### Band gaps in a set of crystals that contain sulfur

We calculated the band gaps of 9 crystals that contain sulfur with vdW-DF-cx, using Quantum ESPRESSO. The table shows the results. The calculations used crystal structures that had been relaxed beforehand with r2SCAN. The mean atomic mass is taken from the formula, so it is not an output of the calculations.

```
crystal        structure  band gap (eV)  mean atomic mass (u)
Mg2TeS              P3m1          1.628                 52.07
LaSCl             P4/nmm          2.681                 68.81
GaAuSnS4             I-4          0.869                 73.38
Sc2SeS              R-3m          0.000                 50.24
Mg2Zn4Te3S3           Cm          0.758                 65.76
YS             rock salt          0.000                 60.48
LiGaSnS4             I-4          2.241                 46.23
Cd4TeSeS2             Cm          0.332                 90.04
YS           zinc blende          0.000                 60.48
```

In this table, the mean atomic mass and the band gap show no clear relation.